## Crystals that contain selenium compared by maximum zone-centre phonon frequency without LO shift, density, minimum optical phonon frequency and volume per atom

We calculate the maximum zone-centre phonon frequency without LO shift, density, minimum optical phonon frequency and volume per atom of 14 crystals that contain selenium. We use MACE-MPA-0+D3(BJ) and run the calculations in MACE 0.3.16. The table below shows the results.

```
crystal            max. phonon at Γ, no LO shift (cm⁻¹)  density (g/cm³)  min. optical phonon at Γ (cm⁻¹)  volume per atom (Å³)
In4Se3S (Pm)                                        268              5.1                             45.9                  29.4
BiSb3Te3Se3 (R3m)                                   186              6.8                             22.4                  29.4
ScSb3Te2Se4 (R3m)                                   254              6.0                             20.3                  27.2
Zn4Te3Se (Pm)                                       204              5.5                             35.3                  27.1
BaSrSeO (P4/mmm)                                    188              5.0                           -142.2                  26.7
MgZnCd2Se4 (Cm)                                     277              4.9                             29.6                  26.6
Sb2Se3 (R-3m)                                       207              6.1                             56.3                  26.1
Ga3TeSe2 (Cm)                                       277              5.3                             49.1                  26.0
Al8Se7S (Cm)                                        434              3.4                             24.2                  24.2
As2Se2S (Cm)                                        312              4.8                             33.5                  23.6
GeSnSe4 (C2/m)                                      216              6.0                             53.4                  23.5
P2Te2Se (R-3m)                                      273              5.7                             60.2                  23.2
Hf2TiSe3S3 (P3m1)                                   327              6.3                             16.1                  21.8
Mo2TeSe3 (P3m1)                                     329              7.2                             20.9                  21.3
```

We find no clear link between the maximum zone-centre phonon frequency without LO shift and the density in these crystals. The density of Mo2TeSe3 is 7.2 g/cm³. This is the highest value here. The lowest value belongs to Al8Se7S, at 3.4 g/cm³. Negative phonon frequencies in the table signal imaginary modes. An imaginary mode shows that this form of the structure is not stable. Not every crystal here is known to be makeable. These calculations do not settle that, and some crystals exist only on paper.